This table covers 7 crystals of space group Imm2. It shows the density of states near the Fermi level and mean nearest-neighbour distance of each. The values were computed with AM05, using SIESTA.

```
crystal   DOS within 0.2 eV of the Fermi level (states/eV per atom)  mean nearest-neighbour distance (Å)
Hf4Ta3                                                         1.32                                2.855
Au2GeSe3                                                       0.38                                2.491
TiW3N2                                                         0.36                                2.095
TiTaVN3                                                        0.56                                2.089
TiMo3N2                                                        0.39                                2.073
TiVWN3                                                         0.60                                2.059
TiCr3N2                                                        0.62                                1.950
```

Of all crystals here, Hf4Ta3 has the largest mean nearest-neighbour distance. Its value is 2.855 Å. The smallest mean nearest-neighbour distance is that of TiCr3N2, at 1.950 Å. Knowing the density of states near the Fermi level does not help to predict the mean nearest-neighbour distance for these crystals. Only one element differs along TiCr3N2 1.950 Å, TiMo3N2 2.073 Å, TiW3N2 2.095 Å. It moves down the periodic table within its group. The mean nearest-neighbour distance goes up each time.